Volume per atom and density of crystals of space group P6/mmm

What follows are calculated volume per atom and density for 9 crystals of space group P6/mmm. I did the calculations in the unnamed plane-wave code at the PBE level. Keep in mind that the mean atomic mass is not a computed result. It is fixed by the composition.

| crystal | volume per atom (Å³) | density (g/cm³) | mean atomic mass (u) |
|---|---|---|---|
| Na3H | 29.5 | 0.98 | 17 |
| ZrTi2B3 | 12.5 | 4.86 | 37 |
| BiH4 | 10.9 | 6.48 | 43 |
| Y2Si2F | 23.8 | 3.53 | 51 |
| Zr2B | 17.1 | 6.27 | 64 |
| Li2Ta | 13.9 | 7.78 | 65 |
| GaAsSe2 | 21.0 | 5.99 | 76 |
| ScSbTe3 | 39.8 | 4.58 | 110 |
| Ca2Ru2Bi3 | 49.6 | 4.35 | 130 |

Where the density is higher, the volume per atom is mostly smaller. I'd point out Zr2B and ZrTi2B3 as a counterexample. Zr2B has a density of 6.27 g/cm³ and ZrTi2B3 one of 4.86 g/cm³, while their volumes per atom are 17.1 Å³ and 12.5 Å³, so the volume per atom of Zr2B is larger. Although the atoms of Zr2B take up more room than those of ZrTi2B3, they are heavier on average (64 u against 37 u), and that is why Zr2B is the denser of the two. Of all the crystals here, Ca2Ru2Bi3 has the largest volume per atom, 49.6 Å³, and BiH4 the smallest volume per atom, 10.9 Å³. As usual for PBE, the volumes are likely slightly larger than measured and the densities slightly too low.